This table holds calculated surface energy and band gap for 10 films with (11-20) faces. The method was PBE, run in VASP 6.6.1.

\begin{tabular}{lrrrr}
\hline
crystal & crystal structure & film & surface energy (J/m²) & band gap (eV) \\
\hline
MgHgS2(11-20) & R3m & 4.1 Å & 0.2 & 2.5 \\
InAuSb2(11-20) & R3m & 4.5 Å & 0.3 & 0.0 \\
AlInAsP(11-20) & R3m & 10.3 Å & 0.5 & 0.9 \\
AlH3(11-20) & R-3c & 9.0 Å & 0.6 & 2.0 \\
CaCd2As2(11-20) & P-3m1 & 8.9 Å & 0.6 & 0.4 \\
GaAlP2(11-20) & R3m & 9.7 Å & 0.8 & 1.1 \\
Ga2CO(11-20) & P3m1 & 5.0 Å & 1.2 & 0.0 \\
Zr2Rh2BiSb(11-20) & R3m & 4.5 Å & 1.3 & 0.3 \\
Al2O3(11-20) & R-3 & 7.3 Å & 1.6 & 3.5 \\
WSiC2(11-20) & R3m & 9.3 Å & 1.9 & 0.0 \\
\hline
\end{tabular}

WSiC2(11-20) has the highest surface energy in the table, at 1.9 J/m². MgHgS2(11-20) has the lowest, at 0.2 J/m². Sorting by the surface energy does not sort the band gap in any clear way.